# Table of band gap and electron affinity: films with (100) faces

Calculated with PBE in CP2K 2026.2: band gap and electron affinity of 7 films with (100) faces. These calculations used structures already relaxed with r2SCAN.

```
crystal         crystal structure    film  band gap (eV)  electron affinity (eV)
BaSrF4(100)                P4/nmm   6.3 Å           5.25                   0.839
BaClF(100)                 P4/nmm   6.5 Å           4.55                   1.149
ZrO2(100)                P4_2/nmc   3.6 Å           3.60                   2.665
HfO2(100)                    C2/m  12.6 Å           3.53                   2.108
Sr2MgWO6(100)                I4/m   8.3 Å           1.88                   3.530
NbSi2BiO8(100)              I-4m2   3.4 Å           1.19                   5.520
CsAuO(100)                   Cmcm  11.6 Å           1.19                   1.605
```

As a rule, where the band gap is larger, the electron affinity is smaller. ZrO2(100) and CsAuO(100) go against this. ZrO2(100) has the larger band gap (3.60 eV against 1.19 eV), yet its electron affinity is larger: 2.665 eV against 1.605 eV.